Computed mean nearest-neighbour distance and work function for sheets that contain platinum

In a series of VASP calculations with PBEsol, the mean nearest-neighbour distance and work function were determined for 12 sheets that contain platinum, and the table summarizes the outcome.

\begin{tabular}{lrr}
\hline
crystal & mean nearest-neighbour distance (Å) & work function (eV) \\
\hline
Pt2WSe6 & 2.51 & 4.55 \\
HfPt3Te4SeS3 & 2.50 & 4.56 \\
Zr2Pt2Te3SeS4 & 2.51 & 4.61 \\
PtTe & 2.59 & 4.63 \\
TiPt2TeSe4S & 2.47 & 4.67 \\
PtWSe4 & 2.52 & 4.86 \\
PtSe & 2.43 & 4.99 \\
NbPtSe2S2 & 2.45 & 5.01 \\
PtWSe2S2 & 2.44 & 5.08 \\
VPtSe4 & 2.50 & 5.19 \\
PtS & 2.30 & 5.32 \\
Pt2WO6 & 2.01 & 7.10 \\
\hline
\end{tabular}

Of all the crystals listed, Pt2WO6 shows the largest work function (7.10 eV) and Pt2WSe6 the smallest (4.55 eV). As a rule, though not without exceptions, the crystals with a larger work function are those with a smaller mean nearest-neighbour distance.

An exception to the trend appears when PtWSe4 is compared with HfPt3Te4SeS3. The work function of PtWSe4, 4.86 eV, is larger than that of HfPt3Te4SeS3, 4.56 eV, and still its mean nearest-neighbour distance is larger, 2.52 Å against 2.50 Å. In the results for VPtSe4 and PtSe, the expected ordering is broken once more, as the mean nearest-neighbour distance of VPtSe4, 2.50 Å, is larger than the 2.43 Å of PtSe, even though VPtSe4 has the larger work function, with 5.19 eV compared with 4.99 eV. The mean work function amounts to 4.84 eV among the 9 crystals that contain selenium and to 5.68 eV among the remaining ones.